The change in volume per atom and distance to the site's neighbours of silicon-doped crystals

Listed below are the change in volume per atom and distance to the site's neighbours of 10 silicon-doped crystals, as calculated in VASP with PBE.

```
crystal,crystal structure,defect,change in volume (%),mean distance to neighbours (Å)
Ga3SbAsP,P3m1,"Si-doped, cell of 24 atoms",0.093,2.4024
Be2B,antifluorite,"Si-doped, cell of 48 atoms",1.084,2.0010
AlCu,WC type,"Si-doped, cell of 36 atoms",-0.175,2.6804
In4Sb3As,P-43m,"Si-doped, cell of 32 atoms",-0.532,2.6385
AlH3,R-3c,"Si-doped, −1.6% biaxial strain in the (0001) plane, cell of 64 atoms",1.710,1.6163
In2AsP,C222,"Si-doped, +1% biaxial strain in the (110) plane, cell of 32 atoms",-0.267,2.5972
GaIn3P4,R3m,"Si-doped, cell of 32 atoms",0.080,2.3723
Al2GaP3,P3m1,"Si-doped, cell of 24 atoms",-1.081,2.3175
Li4La2InTl,R-3m,"Si-doped, cell of 32 atoms",-2.321,3.0212
AlIn2AsP2,P3m1,"Si-doped, cell of 24 atoms",0.614,2.5047
```

In most cases, a larger distance to the site's neighbours is accompanied by a smaller change in volume per atom. The tendency does not hold for Si-doped AlCu and Si-doped Al2GaP3. The distance to the site's neighbours is 2.6804 Å for Si-doped AlCu and 2.3175 Å for Si-doped Al2GaP3, but the change in volume per atom of Si-doped AlCu, -0.175 %, is larger than the -1.081 % of Si-doped Al2GaP3. Among these crystals, the change in volume per atom is largest for Si-doped AlH3 (1.710 %) and smallest for Si-doped Li4La2InTl (-2.321 %).